# Calculated maximum atomic spin moment, volume per atom and formation energy for crystals of space group Im-3m

I ran LDA calculations in VASP 6.6.1 for 6 crystals of space group Im-3m and collected their maximum atomic spin moment, volume per atom and formation energy in the table below. Mean atomic masses are taken from the formulas, not from the calculations.

```
crystal	max. spin moment of an atom (μB)	volume per atom (Å³)	mean atomic mass (u)	formation energy (eV/atom)
Fe7Co	2.14	10.459	56	0.015
Co7Ru	1.60	10.682	64	0.250
Fe7Ru	2.02	10.893	61	0.093
Fe7Pd	2.31	11.189	62	0.121
Fe4Co3Pd	2.62	11.240	63	0.145
Fe7Pt	2.33	11.357	73	0.052
```

No crystal in the table exceeds Fe7Pt in volume per atom (11.357 Å³), and none falls below Fe7Co (10.459 Å³). Maximum atomic spin moment and volume per atom broadly move together. Most crystals with a larger maximum atomic spin moment also have a larger volume per atom.

An example against the trend: Fe7Co has a larger maximum atomic spin moment than Co7Ru, 2.14 μB compared with 1.60 μB, and still a smaller volume per atom, 10.459 Å³ compared with 10.682 Å³. Mean volume per atom: 10.794 Å³ for the 3 crystals that contain cobalt, 11.146 Å³ for the others.